For 13 crystals that contain aluminium, the volume per atom and density were calculated with CHGNet 0.3.0 in the chgnet package. The results are given in the following table. Unlike the other columns, the mean atomic mass derives from the chemical formula alone.

| crystal | volume per atom (Å³) | mean atomic mass (u) | density (g/cm³) |
|---|---|---|---|
| AlGa2Sb3 (I-4m2) | 29.83 | 88.6 | 4.93 |
| AlFeO3 (R3c) | 9.61 | 26.2 | 4.52 |
| BaAl4 (I4/mmm) | 23.92 | 49.1 | 3.41 |
| Ti2AlC (P6_3/mmc) | 13.95 | 33.7 | 4.01 |
| AlAgTe2 (I-42d) | 31.20 | 97.5 | 5.19 |
| AlCu (CsCl type) | 13.33 | 45.3 | 5.64 |
| Mn2AlB2 (Cmmm) | 9.26 | 31.7 | 5.68 |
| Al4Ni15Ge (P4/mmm) | 11.27 | 53.0 | 7.82 |
| AlAu2 (I4/mmm) | 17.25 | 140.3 | 13.51 |
| AlSbO4 (P-42_1m) | 10.72 | 35.5 | 5.49 |
| AlGa2P3 (Cm) | 20.84 | 43.2 | 3.44 |
| Al3CoNi2 (P4/mmm) | 11.88 | 42.9 | 5.99 |
| Al5InAs6 (P3m1) | 24.46 | 58.3 | 3.96 |

A tendency is apparent: where the volume per atom is larger, the mean atomic mass is usually higher as well. One exception is Ti2AlC, compared with Al4Ni15Ge. Although the volume per atom of Ti2AlC is larger (13.95 Å³ against 11.27 Å³), its mean atomic mass (33.7 u) is lower than that of Al4Ni15Ge (53.0 u). At 31.20 Å³, the volume per atom of AlAgTe2 is the largest in this set. That of Mn2AlB2, at 9.26 Å³, is the smallest.